### Crystals of three elements: calculated maximum atomic spin moment and volume per atom

The following table summarizes calculated maximum atomic spin moment and volume per atom for 10 crystals of three elements. The calculations employed PBE as implemented in VASP. With PBE, calculated volumes generally exceed measured ones by a small margin, and the densities are accordingly somewhat low.

```
crystal    structure  max. spin moment of an atom (μB)  volume per atom (Å³)
Hf4Ni3As8      P-4m2                               0.0                  17.0
Ta2CrC3         Immm                               2.3                  10.6
LiMnF3           R-3                               4.6                  11.6
Ce3GaBr3       Pm-3m                               1.0                  31.3
Y4Co7Ge6       Im-3m                               0.0                  15.8
Ta4Co4Si7     I4/mmm                               0.0                  13.1
Li2Ni3C2        Pbam                               0.0                   8.9
Mg3FePt2       Fd-3m                               2.9                  17.3
Sr2FeO4       I4/mmm                               2.8                  13.3
LiCo4Ge6       I-42m                               0.0                  14.9
```

Among the crystals considered, Ce3GaBr3 has the largest volume per atom (31.3 Å³), while Li2Ni3C2 has the smallest (8.9 Å³). No consistent trend connects the maximum atomic spin moment with the volume per atom in the present data.